Crystals that contain nitrogen: minimum direct gap, effective hole mass and effective electron mass

With WC in SIESTA, the minimum direct gap, effective hole mass and effective electron mass were calculated for 14 crystals that contain nitrogen. The table collects the results. The geometries come from an earlier relaxation with PBEsol. Of the listed quantities, only the mean atomic mass is not a calculated result, since the formula fixes it.

<table>
<tr><th>crystal</th><th>mean atomic mass (u)</th><th>minimum direct gap (eV)</th><th>hole mass (mₑ)</th><th>electron mass (mₑ)</th></tr>
<tr><td>BN (wurtzite)</td><td>12.41</td><td>8.407</td><td>0.694</td><td>0.409</td></tr>
<tr><td>Si2N2O (Cmc2_1)</td><td>20.04</td><td>5.094</td><td>2.071</td><td>0.508</td></tr>
<tr><td>MgSiN2 (Pna2_1)</td><td>20.10</td><td>4.582</td><td>1.401</td><td>0.350</td></tr>
<tr><td>Si3N4 (P6_3/m)</td><td>20.04</td><td>4.302</td><td>0.970</td><td>0.494</td></tr>
<tr><td>AlB4N5 (R3m)</td><td>14.03</td><td>3.779</td><td>0.982</td><td>0.509</td></tr>
<tr><td>ScGaN2 (R-3m)</td><td>35.67</td><td>2.847</td><td>0.626</td><td>0.492</td></tr>
<tr><td>ScB4N5 (R3m)</td><td>15.82</td><td>2.105</td><td>0.757</td><td>2.802</td></tr>
<tr><td>YAl2InN4 (R3m)</td><td>39.21</td><td>1.842</td><td>0.638</td><td>0.464</td></tr>
<tr><td>Sc3InN4 (R-3m)</td><td>38.21</td><td>1.608</td><td>0.396</td><td>0.405</td></tr>
<tr><td>YScGaN3 (Imm2)</td><td>40.93</td><td>1.547</td><td>0.504</td><td>0.345</td></tr>
<tr><td>Sc3Ga2N5 (C2/m)</td><td>34.43</td><td>1.452</td><td>0.459</td><td>0.468</td></tr>
<tr><td>YScInN3 (Imm2)</td><td>48.45</td><td>1.451</td><td>0.616</td><td>0.373</td></tr>
<tr><td>Y2ScInN4 (R3m)</td><td>49.20</td><td>1.428</td><td>0.423</td><td>0.354</td></tr>
<tr><td>Ga2CdGeN4 (I-4)</td><td>47.56</td><td>0.951</td><td>0.302</td><td>0.127</td></tr>
</table>

As a tendency, minimum direct gap and effective hole mass rise together. Entries with a larger minimum direct gap generally show a larger effective hole mass. Against this tendency, BN has a larger minimum direct gap than AlB4N5 (8.407 eV against 3.779 eV) but a smaller effective hole mass (0.694 mₑ against 0.982 mₑ). The largest effective hole mass in the table belongs to Si2N2O, at 2.071 mₑ, and the smallest to Ga2CdGeN4, at 0.302 mₑ.